Results for crystals of space group Ima2: mean nearest-neighbour distances

For 15 crystals of space group Ima2, the table gives the mean nearest-neighbour distances as we calculate them with LDA, using VASP. Unlike the other columns, the mean atomic mass follows directly from the formula.

| crystal | mean nearest-neighbour distance (Å) | mean atomic mass (u) |
|---|---|---|
| ZrWSi | 2.597 | 101.05 |
| Cs2MgAsI | 3.032 | 98.39 |
| CoSnPb | 2.704 | 128.28 |
| GaAlSb2 | 2.633 | 85.06 |
| GeSnN2 | 1.942 | 54.84 |
| ZnSnN2 | 1.946 | 53.03 |
| ZrWGe | 2.653 | 115.90 |
| SiO2 | 1.607 | 20.03 |
| Cs2NiAsI | 2.808 | 105.27 |
| Cs2CoAsI | 2.789 | 105.32 |
| HfSiO4 | 1.712 | 45.10 |
| ZnSiN2 | 1.765 | 30.37 |
| AlGa2InSb4 | 2.657 | 96.04 |
| MgZnO2 | 1.924 | 30.42 |
| Ta2NbC3 | 2.143 | 81.81 |

As a tendency, the table pairs a higher mean atomic mass with a larger mean nearest-neighbour distance. ZrWGe and Cs2MgAsI go against this tendency. The mean atomic mass of ZrWGe is higher (115.90 u against 98.39 u), yet its mean nearest-neighbour distance is smaller (2.653 Å against 3.032 Å). SiO2 gives the smallest mean nearest-neighbour distance we find in this table, 1.607 Å, while Cs2MgAsI gives the largest mean nearest-neighbour distance, 3.032 Å.